Calculations with r2SCAN+rVV10 in the unnamed plane-wave code gave the change in volume per atom, substitution energy and distance to the site's neighbours of 6 platinum-doped crystals, which are collected in this table.

```json
[
  {"crystal": "LiNbO3", "crystal structure": "R3c", "defect": "Pt-doped, cell of 70 atoms", "change in volume (%)": 1.35, "substitution energy (eV)": 7.26, "mean distance to neighbours (Å)": 2.33},
  {"crystal": "Cu2ZnSnS4", "crystal structure": "I-4", "defect": "Pt-doped, cell of 32 atoms", "change in volume (%)": 0.00, "substitution energy (eV)": 2.48, "mean distance to neighbours (Å)": 2.35},
  {"crystal": "ZnS", "crystal structure": "P6_3mc", "defect": "Pt-doped, cell of 32 atoms", "change in volume (%)": 0.31, "substitution energy (eV)": 3.31, "mean distance to neighbours (Å)": 2.37},
  {"crystal": "SnS2", "crystal structure": "CdI2 type", "defect": "Pt-doped, cell of 27 atoms", "change in volume (%)": -1.34, "substitution energy (eV)": 0.02, "mean distance to neighbours (Å)": 2.40},
  {"crystal": "Pd2Si", "crystal structure": "P-62m", "defect": "Pt-doped, cell of 27 atoms", "change in volume (%)": 0.26, "substitution energy (eV)": -0.16, "mean distance to neighbours (Å)": 2.41},
  {"crystal": "Ga5Ni", "crystal structure": "I4/mcm", "defect": "Pt-doped, cell of 24 atoms", "change in volume (%)": 2.32, "substitution energy (eV)": -0.80, "mean distance to neighbours (Å)": 2.64}
]
```

No crystal in the table had a substitution energy above that of Pt-doped LiNbO3, which was 7.26 eV, or below that of Pt-doped Ga5Ni, which was -0.80 eV. In most cases, a larger distance to the site's neighbours went with a lower substitution energy. Pt-doped ZnS and Pt-doped Cu2ZnSnS4 went against this. With a distance to the site's neighbours of 2.37 Å, Pt-doped ZnS exceeded Pt-doped Cu2ZnSnS4, at 2.35 Å, yet the substitution energy of Pt-doped ZnS was 3.31 eV and thus higher than the 2.48 eV of Pt-doped Cu2ZnSnS4. Energies of the defects, all neutral, were given for atoms exchanged with the pure elements.